For 14 crystals of space group Cm that contain sulfur, we calculated the volume per atom, formation energy and density with LDA, using CP2K 2026.2, and collect the results here.

| crystal | volume per atom (Å³) | formation energy (eV/atom) | density (g/cm³) |
|---|---|---|---|
| Hg2TeS | 28.991 | −0.193 | 8.03 |
| Ge2Bi2Te3SeS | 28.559 | −0.122 | 6.83 |
| GeSnSb4Te5S3 | 27.939 | −0.170 | 6.00 |
| Cd4TeSeS2 | 27.294 | −0.530 | 5.48 |
| BiSb3Te3S3 | 27.215 | −0.213 | 6.43 |
| Cd4TeS3 | 26.487 | −0.560 | 5.28 |
| Sn4TeSe6S | 25.003 | −0.295 | 6.13 |
| Bi2Sb2Se3S3 | 24.778 | −0.274 | 6.67 |
| MgZnHg6Se2S6 | 24.455 | −0.450 | 6.98 |
| Zr2Se3S | 23.138 | −1.486 | 5.40 |
| Sn2SeS3 | 22.362 | −0.446 | 5.11 |
| AlGa2InS6 | 19.495 | −0.868 | 4.03 |
| MnZnS2 | 18.892 | −0.786 | 4.05 |
| Cu2GeS3 | 17.687 | −0.401 | 4.63 |

Of all entries, Ge2Bi2Te3SeS has the highest formation energy, at −0.122 eV/atom, and Zr2Se3S the lowest, at −1.486 eV/atom. Looking across the table, formation energy and density mostly move together, a higher formation energy usually meaning a higher density. GeSnSb4Te5S3 runs against this trend: its formation energy is higher than that of MgZnHg6Se2S6 (−0.170 eV/atom against −0.450 eV/atom), yet its density, at 6.00 g/cm³, is lower than the 6.98 g/cm³ of MgZnHg6Se2S6. LDA usually gives volumes slightly smaller than measured, and so densities slightly too high.